# Computed effective electron mass, effective hole mass and mean nearest-neighbour distance of crystals that contain selenium

For 12 crystals that contain selenium, effective electron mass, effective hole mass and mean nearest-neighbour distance were calculated with PBE in CP2K. The table sums up what came out. The mean atomic mass in the table is not a calculated result. It follows directly from the formula.

| crystal | structure | electron mass (mₑ) | mean atomic mass (u) | hole mass (mₑ) | mean nearest-neighbour distance (Å) |
|---|---|---|---|---|---|
| RbBSe3 | P2_1/c | 0.831 | 66.6 | 1.284 | 2.378 |
| SrTiSeO2 | Pmm2 | 0.466 | 49.3 | 0.343 | 2.206 |
| Na2Se | antifluorite | 0.224 | 41.7 | 0.727 | 2.990 |
| ZnHgSiSe4 | I-4 | 0.152 | 87.1 | 0.837 | 2.399 |
| Zn3Cd5SeS7 | P3m1 | 0.118 | 66.3 | 0.437 | 2.483 |
| Zn3Cd2Se2S3 | R3m | 0.106 | 67.5 | 0.336 | 2.439 |
| ZnSe | P6_3mc | 0.089 | 72.2 | 0.241 | 2.488 |
| Zn7Te5Se2 | R3m | 0.077 | 89.5 | 0.195 | 2.599 |
| Zn2TeSe | P3m1 | 0.072 | 84.3 | 0.179 | 2.548 |
| MgCd7Se8 | P3m1 | 0.070 | 90.2 | 0.240 | 2.679 |
| Zn3CdTeSe3 | Pmm2 | 0.070 | 84.1 | 0.174 | 2.557 |
| MnCd5Te4Se2 | Cm | 0.048 | 107.1 | 0.143 | 2.707 |

The largest effective hole mass in the table belongs to RbBSe3, at 1.284 mₑ, and the smallest to MnCd5Te4Se2, at 0.143 mₑ. In most cases a larger effective hole mass goes along with a larger effective electron mass. The trend breaks for ZnHgSiSe4 and SrTiSeO2. With 0.837 mₑ against 0.343 mₑ, the effective hole mass of ZnHgSiSe4 is larger, while its effective electron mass of 0.152 mₑ is smaller than the 0.466 mₑ of SrTiSeO2. The 4 crystals that contain tellurium have a mean effective hole mass of 0.173 mₑ, against 0.556 mₑ for the rest.